# Results for crystals that contain oxygen: band gaps

Calculated with PBE+D3(BJ) in Quantum ESPRESSO, the band gaps of 9 crystals that contain oxygen are collected in the table below. No calculation enters the mean atomic mass, which the formula alone fixes.

```
crystal	mean atomic mass (u)	band gap (eV)
MgPbO2 (P4mm)	66	1.706
BaO (NiAs type)	77	2.445
Mg3H4O5 (P-3m1)	13	4.134
MgZnO2 (R-3m)	30	2.624
BiIO (P4/nmm)	117	1.591
SiO2 (P6_222)	20	5.625
BaBiO3 (C2/m)	79	0.000
GaInO2 (P3m1)	54	0.000
Si3As2O9 (P6_3/m)	27	4.845
```

As the mean atomic mass increases, the band gap mostly decreases. BaO and GaInO2 run against this tendency: BaO has the higher mean atomic mass (77 u against 54 u), yet its band gap is larger, 2.445 eV against 0.000 eV.